### Calculated band gap, formation energy, shear modulus and density in crystals of two elements

Calculated band gap, formation energy, shear modulus and density are given here for 8 crystals of two elements. The method is PBE+D3, and the program is CP2K.

```
crystal	structure	band gap (eV)	formation energy (eV/atom)	shear modulus (GPa)	density (g/cm³)
Ge5Pb	C2/m	0.000	0.14	29.30	6.0
AlH3	Fd-3m	3.232	-0.02	33.08	1.1
Sb2Se3	R-3m	0.000	-0.26	22.42	5.8
InSe	R3m	0.213	-0.55	14.09	5.3
LaAs	P6_3/mmc	0.000	-1.32	11.22	5.0
Ba2S3	I4_1md	1.444	-1.78	14.29	4.2
LiCl	rock salt	6.423	-2.00	24.77	2.1
KCl	rock salt	5.011	-2.16	9.13	1.9
```

Where the shear modulus is higher, the formation energy is usually higher too. Compare LiCl with InSe. The shear modulus of LiCl is higher: 24.77 GPa against 14.09 GPa. The formation energy of LiCl is lower: -2.00 eV/atom against -0.55 eV/atom.

Of the crystals in the table, AlH3 has the highest shear modulus, at 33.08 GPa. The lowest shear modulus belongs to KCl, at 9.13 GPa. Compare InSe and Ba2S3. Their shear modulus is almost equal: 14.09 GPa and 14.29 GPa. Their formation energy is not: -0.55 eV/atom and -1.78 eV/atom.

With PBE+D3, calculated band gaps usually fall short of experiment.